The ionisation energy, band gap, surface energy and electron affinity of 7 films that contain hydrogen were computed with PBEsol. GPAW was used for all runs, and the table shows the results.

```json
[
  {"crystal": "NaHO(010)", "crystal structure": "P2_1/m", "film": "5.1 Å", "ionisation energy (eV)": 4.229, "band gap (eV)": 2.53, "surface energy (J/m²)": 0.5, "electron affinity (eV)": 1.703},
  {"crystal": "K2PtH4(100)", "crystal structure": "I4/mmm", "film": "8.5 Å", "ionisation energy (eV)": 4.996, "band gap (eV)": 2.65, "surface energy (J/m²)": 0.3, "electron affinity (eV)": 2.348},
  {"crystal": "CsHF2(100)", "crystal structure": "I4/mcm", "film": "9.2 Å", "ionisation energy (eV)": 7.456, "band gap (eV)": 6.36, "surface energy (J/m²)": 0.2, "electron affinity (eV)": 1.094},
  {"crystal": "Cs2PtH6(110)", "crystal structure": "Fm-3m", "film": "12.5 Å", "ionisation energy (eV)": 5.166, "band gap (eV)": 3.69, "surface energy (J/m²)": 0.2, "electron affinity (eV)": 1.473},
  {"crystal": "CuH(10-10)", "crystal structure": "wurtzite", "film": "7.3 Å", "ionisation energy (eV)": 4.415, "band gap (eV)": 0.33, "surface energy (J/m²)": 0.6, "electron affinity (eV)": 4.081},
  {"crystal": "Ca3H2I4(100)", "crystal structure": "I4/mmm", "film": "4.5 Å", "ionisation energy (eV)": 6.176, "band gap (eV)": 2.47, "surface energy (J/m²)": 0.2, "electron affinity (eV)": 3.704},
  {"crystal": "BaHCl(100)", "crystal structure": "P4/nmm", "film": "8.7 Å", "ionisation energy (eV)": 4.805, "band gap (eV)": 3.50, "surface energy (J/m²)": 0.5, "electron affinity (eV)": 1.304}
]
```

The band gap ranges from 0.33 eV for CuH(10-10) to 6.36 eV for CsHF2(100). Crystals with a larger electron affinity mostly have a smaller band gap. An exception to the trend: K2PtH4(100) has a larger electron affinity than NaHO(010) (2.348 eV against 1.703 eV), but a larger band gap (2.65 eV against 2.53 eV).